Densities of states near the Fermi level of crystals that contain tantalum

We run LDA calculations in GPAW on 11 crystals that contain tantalum and collect their densities of states near the Fermi level in the table below. The geometry comes from another method: we relax each crystal structure with rev-vdW-DF2 before computing anything else. Unlike the other columns, the mean atomic mass follows from the formula rather than from the calculations. A calculation like this does not settle whether all these crystals can be made. Some of them exist only on paper.

```
crystal	mean atomic mass (u)	DOS within 0.2 eV of the Fermi level (states/eV per atom)
TaWS4 (P-6m2)	82	0.40
TaWSe2S2 (P-6m2)	98	0.48
TaMoSe2S2 (P-6m2)	83	0.49
TaPtSe4 (P2/m)	115	0.55
HfTaSe2S2 (P-6m2)	97	0.55
TaWTe4 (P-6m2)	146	0.55
TaMoTe3S (P3m1)	115	0.60
TaPtTe4 (P2/m)	148	0.64
TaWTe3S (P3m1)	130	0.70
TaMoTe2S2 (P-6m2)	99	0.72
TaNbTe4 (P-6m2)	131	0.98
```

The table shows a clear tendency. Crystals whose mean atomic mass is higher mostly have a density of states near the Fermi level that is higher too. Compare TaWTe4 with TaMoTe2S2. With 146 u against 99 u, TaWTe4 has the higher mean atomic mass, yet its density of states near the Fermi level of 0.55 states/eV per atom comes out lower than the 0.72 states/eV per atom we find for TaMoTe2S2. Compare TaWTe3S and TaNbTe4. Their mean atomic mass is nearly equal (130 u and 131 u), while their density of states near the Fermi level is clearly apart (0.70 states/eV per atom and 0.98 states/eV per atom). If we split the table, the 6 crystals that contain tellurium average 0.70 states/eV per atom in density of states near the Fermi level, while the rest average 0.49 states/eV per atom. TaNbTe4 has the highest density of states near the Fermi level in the table, 0.98 states/eV per atom, and TaWS4 has the lowest, 0.40 states/eV per atom.